Crystals of four elements compared by density, bulk modulus and shear modulus

The density, bulk modulus and shear modulus of 13 crystals of four elements were calculated with SevenNet-0, using SevenNet, and are collected in the table. The mean atomic mass column is obtained from the formula, not from the calculations.

| crystal | structure | density (g/cm³) | mean atomic mass (u) | bulk modulus (GPa) | shear modulus (GPa) |
|---|---|---|---|---|---|
| InBSbAs | Pm | 5.8 | 80.58 | 22.27 | 9 |
| Si5Ge8Sn6C | Pm | 4.9 | 72.29 | 55.76 | 18 |
| Ca3Ag3AsP2 | P-6 | 5.2 | 64.52 | 63.79 | 23 |
| Al4In4P7N | Cm | 3.8 | 49.88 | 71.10 | 28 |
| V2AsPO8 | Amm2 | 3.9 | 27.98 | 85.79 | 41 |
| ScRuBi2O6 | R3 | 8.2 | 66.00 | 88.47 | 35 |
| Zr2SnPbO6 | R3m | 6.6 | 60.44 | 102.18 | 41 |
| MnZnNiRh | Pmmm | 8.9 | 70.48 | 141.48 | 25 |
| Nb4BTe2C | P-3m1 | 8.0 | 81.21 | 146.39 | 52 |
| TaVSi2Ge2 | C2 | 8.1 | 72.22 | 160.94 | 58 |
| La3TiAl2O9 | P-3m1 | 6.4 | 44.17 | 175.14 | 71 |
| TaMnAlCo | F-43m | 10.0 | 80.45 | 195.82 | 55 |
| ZrHfRe2Si2 | P-62m | 12.0 | 116.38 | 198.59 | 51 |

The highest shear modulus belongs to La3TiAl2O9 (71 GPa) and the lowest to InBSbAs (9 GPa). Crystals with a higher bulk modulus mostly have a higher shear modulus as well.

MnZnNiRh and V2AsPO8 go against this: MnZnNiRh has the higher bulk modulus (141.48 GPa against 85.79 GPa), yet its shear modulus is lower (25 GPa against 41 GPa). The tendency also fails for ZrHfRe2Si2 and TaVSi2Ge2. Although ZrHfRe2Si2 has the higher bulk modulus of the two (198.59 GPa, against 160.94 GPa for TaVSi2Ge2), its shear modulus is lower: 51 GPa as opposed to 58 GPa. Averaged over the 3 crystals that contain arsenic, the shear modulus is 24 GPa, against 43 GPa for the rest.